Below are the mean nearest-neighbour distance and density of 8 crystals that contain aluminium. Each value comes from an EAM calculation carried out in LAMMPS 22 Jul 2025.

```
crystal,mean nearest-neighbour distance (Å),density (g/cm³)
AlAg (Pm),2.86,6.71
Al5Ag2 (R-3m),2.86,4.99
Al5Pt (P4/mmm),2.80,5.74
Al2CoPt (Heusler),2.61,9.32
Zr3Al (P6_3/mmc),3.15,5.59
AlPb (P4/mmm),3.23,7.92
Al3Ag (C2/m),2.85,4.70
Al6Cu (R-3),2.78,3.35
```

The largest mean nearest-neighbour distance belongs to AlPb (3.23 Å) and the smallest to Al2CoPt (2.61 Å). Sorting the crystals by density leaves their mean nearest-neighbour distance without any recognisable pattern.